Density and volume per atom of crystals of space group Pm-3m

This table gives calculated values of the density and volume per atom for 10 crystals of space group Pm-3m, obtained with PBE in the unnamed code.

```
crystal,density (g/cm³),volume per atom (Å³)
Li4F,1.00,15.56
Cs3LiCd,1.97,87.22
Cs4Br,2.35,86.35
Sc3Cu2,3.68,23.63
Al7Tl,3.79,21.51
Y4N,4.97,24.68
CdTe4,5.29,39.09
Hg2Ge3,7.06,29.12
NbCd3Rh,7.20,24.58
Cu,7.58,13.93
```

Knowing the density of a crystal in this table does not allow a useful estimate of its volume per atom. For a crystal, the density is the ratio of mean atomic mass to volume per atom. Expressed in u and Å³, this ratio times 1.6605 gives the density in g/cm³.